**Volume per atom and density across crystals that contain hafnium**

For 9 crystals that contain hafnium, the volume per atom and density given here were computed with SevenNet-0+D3(BJ), using SevenNet. Mean atomic masses are listed for reference. They follow from the formulas rather than from the calculations.

```
crystal             volume per atom (Å³)  mean atomic mass (u)  density (g/cm³)
ZrHfSi2O8 (I-4m2)                 10.983                    38              5.7
ZrHf2SnO8 (I-42m)                 11.405                    58              8.4
ZrHf2TiO8 (P2/m)                  12.172                    52              7.1
HfTi2Ni3Sn3 (Imm2)                17.510                    90              8.5
HfNbO4 (C2/m)                     14.057                    56              6.6
Zr2HfTiO8 (I-42m)                 11.046                    45              6.7
HfTiO4 (Cm)                       13.350                    48              6.0
HfSe2 (P2_1/c)                    22.160                   112              8.4
Sr2ZrHfO6 (Fm-3m)                 14.270                    54              6.3
```

As a rule, though with exceptions, a crystal whose density is higher also has a higher mean atomic mass. Among the crystals that break the pattern are ZrHf2TiO8 and HfNbO4, where a higher density for ZrHf2TiO8 (7.1 g/cm³ against 6.6 g/cm³) goes with a lower mean atomic mass (52 u against 56 u). The lower density of HfNbO4 comes entirely from the space its atoms occupy. At 14.057 Å³ per atom, compared with 12.172 Å³ for ZrHf2TiO8, the larger volume more than offsets the heavier atoms. Although ZrHf2SnO8 and HfTi2Ni3Sn3 are almost equal in density (8.4 g/cm³ and 8.5 g/cm³), they differ markedly in mean atomic mass (58 u and 90 u). No crystal here exceeds HfTi2Ni3Sn3 in density, and none falls below ZrHfSi2O8, whose value of 5.7 g/cm³ compares with 8.5 g/cm³ for HfTi2Ni3Sn3.